Here are 8 films with (110) faces together with their work function, surface energy, mean nearest-neighbour distance and maximum atomic spin moment. These values are calculated, not measured: the method is PBEsol, and the program is GPAW.

```
crystal       crystal structure    film  work function (eV)  surface energy (J/m²)  mean nearest-neighbour distance (Å)  max. spin moment of an atom (μB)
MnAu2(110)               I4/mmm   7.1 Å               4.818                   1.21                                 2.74                              3.89
MnGa(110)                P4/mmm   5.7 Å               4.592                   1.77                                 2.60                              3.00
Mn2CdSi(110)             P4/mmm   3.9 Å               4.362                   1.55                                 2.52                              2.94
FeNi(110)                P4/mmm  10.5 Å               4.749                   2.77                                 2.45                              2.88
TiFeSb(110)        half-Heusler   8.3 Å               4.161                   1.69                                 2.42                              1.65
Co3Pd(110)                 Pmmm   4.1 Å               5.093                   2.09                                 2.39                              1.88
Ni(110)                     fcc   7.3 Å               4.593                   2.73                                 2.37                              0.79
FeCo2Si(110)            Heusler   3.9 Å               4.875                   2.29                                 2.36                              2.85
```

There is a clear tendency here: where the maximum atomic spin moment is larger, the mean nearest-neighbour distance is usually larger too. A departure from this is found for FeCo2Si(110) and TiFeSb(110). Although the maximum atomic spin moment of FeCo2Si(110) is larger (2.85 μB versus 1.65 μB), its mean nearest-neighbour distance is smaller (2.36 Å versus 2.42 Å). If we sort by mean nearest-neighbour distance, MnAu2(110) comes out on top with 2.74 Å and FeCo2Si(110) ends up last with 2.36 Å.